**Calculated minimum optical phonon frequency and density for crystals of space group R-3 that contain oxygen**

The following table contains calculated values: the minimum optical phonon frequency and density of 16 crystals of space group R-3 that contain oxygen, obtained with HSE06 in the unnamed plane-wave code. The column with the mean atomic mass requires no calculation, since it is determined by the formula alone.

| crystal | mean atomic mass (u) | min. optical phonon at Γ (cm⁻¹) | density (g/cm³) |
|---|---|---|---|
| Lu2CdSiO6 | 58.6 | 109.1 | 8.443 |
| Ba2LaTaO6 | 69.1 | 31.1 | 7.120 |
| La2CdSiO6 | 51.4 | 94.4 | 6.961 |
| La2InFeO6 | 54.4 | 16.3 | 6.925 |
| La2AlInO6 | 51.6 | 46.1 | 6.916 |
| CaPbO3 | 59.1 | 104.6 | 6.833 |
| In2CdSiO6 | 46.6 | 99.4 | 6.833 |
| La2TiInO6 | 53.7 | 25.1 | 6.760 |
| ZnSnO3 | 46.4 | 115.4 | 6.749 |
| CoSnO3 | 45.1 | 137.2 | 6.586 |
| La2ScInO6 | 53.4 | -76.5 | 6.510 |
| Sr2ScBiO6 | 52.5 | -31.1 | 6.355 |
| MnSnO3 | 44.3 | 137.1 | 6.112 |
| Y2CdSiO6 | 41.4 | 129.0 | 5.920 |
| MgSnO3 | 38.2 | 160.1 | 5.639 |
| Ca2ScBiO6 | 43.0 | 81.2 | 5.457 |

Lu2CdSiO6 shows the highest density in the table (8.443 g/cm³), while the lowest belongs to Ca2ScBiO6 (5.457 g/cm³). A tendency can be seen in the table: a higher density mostly comes with a higher mean atomic mass. An exception is La2CdSiO6. Its density of 6.961 g/cm³ exceeds the 6.760 g/cm³ of La2TiInO6, but its mean atomic mass, 51.4 u, is lower than that of La2TiInO6, 53.7 u. The 3 crystals that contain scandium have a mean density of 6.107 g/cm³, while the others have one of 6.754 g/cm³. CaPbO3 (density 6.833 g/cm³, mean atomic mass 59.1 u) and ZnSnO3 (density 6.749 g/cm³, mean atomic mass 46.4 u) agree closely in the first property and differ clearly in the second. Where the table gives a negative phonon frequency, the frequency is in fact imaginary, and the structure as given is therefore not stable.